## Summary of computed volume per atom and density for crystals of two elements

The following table contains the calculated volume per atom and density for 15 crystals of two elements. All values were obtained with PBE in the unnamed plane-wave code.

```
crystal              volume per atom (Å³)  density (g/cm³)
Si4Se3 (P-43m)                      19.96            4.151
CaF (zinc blende)                   22.14            2.215
FeO (CsCl type)                      9.31            6.408
CoSi (WC type)                      11.31            6.388
NiGe (Cmmm)                         13.19            8.266
BeS2 (I-42d)                        15.71            2.577
PbS (Amm2)                          27.07            7.339
Mg2Be (I4_1/amd)                    20.35            1.567
Si4C (P6/mmm)                       16.25            2.541
WC4 (I422)                          10.01            7.697
Cd2As (cubic Laves)                 22.54            7.361
Mo3H (I4/mmm)                       12.55            9.556
NbSb3 (Cu3Au type)                  24.07            7.904
PdRh2 (fluorite)                    17.18           10.058
TiB2 (F-43m)                         9.35            4.113
```

Among these crystals, the density reached its maximum of 10.058 g/cm³ for PdRh2 and its minimum of 1.567 g/cm³ for Mg2Be. The density and the volume per atom did not show any consistent trend with respect to each other in this set. The relation used was density = 1.6605 × (mean atomic mass in u) / (volume per atom in Å³), with the density in g/cm³. The crystals Si4Se3 and TiB2 had nearly the same density (4.151 g/cm³ and 4.113 g/cm³) but clearly different values of volume per atom (19.96 Å³ and 9.35 Å³).

PBE usually gives volumes slightly larger than measured, and so densities slightly too low.